Results: formation energy, density of states near the Fermi level and density of crystals of space group Amm2 that contain tin

The table below lists the formation energy, density of states near the Fermi level and density of 11 crystals of space group Amm2 that contain tin, as calculated with PBE in VASP.

```
crystal      formation energy (eV/atom)  DOS within 0.2 eV of the Fermi level (states/eV per atom)  density (g/cm³)
Y2GaSn2Sb                         −0.56                                                      0.398              6.5
Fe5NiGeSn                         −0.02                                                      0.675              8.5
Cu2AuSn                            0.00                                                      0.290             11.1
CoNiCu4Sn2                         0.00                                                      0.572              9.1
GeSn4C3                            0.80                                                      0.112              6.2
Ni2AuSn                           −0.04                                                      0.698             11.8
Zn3TlPt3Sn                        −0.19                                                      0.282             12.9
Cu3AgAu2Sn2                        0.01                                                      0.271             11.1
Si2Ge3Sn2C                         0.35                                                      0.274              4.9
Ti5NiGeSn                         −0.32                                                      1.061              6.1
Zn3Pt3SiSn                        −0.26                                                      0.364             12.0
```

The formation energies roughly run against the densities of states near the Fermi level, with the lower formation energies found mostly among the crystals of higher density of states near the Fermi level. This does not hold for CoNiCu4Sn2 compared with Zn3TlPt3Sn. With a higher density of states near the Fermi level, 0.572 states/eV per atom versus 0.282 states/eV per atom, CoNiCu4Sn2 nonetheless has a higher formation energy, 0.00 eV/atom versus −0.19 eV/atom. For the subset of 4 crystals that contain germanium, the average formation energy amounts to 0.20 eV/atom, whereas the other crystals average −0.15 eV/atom.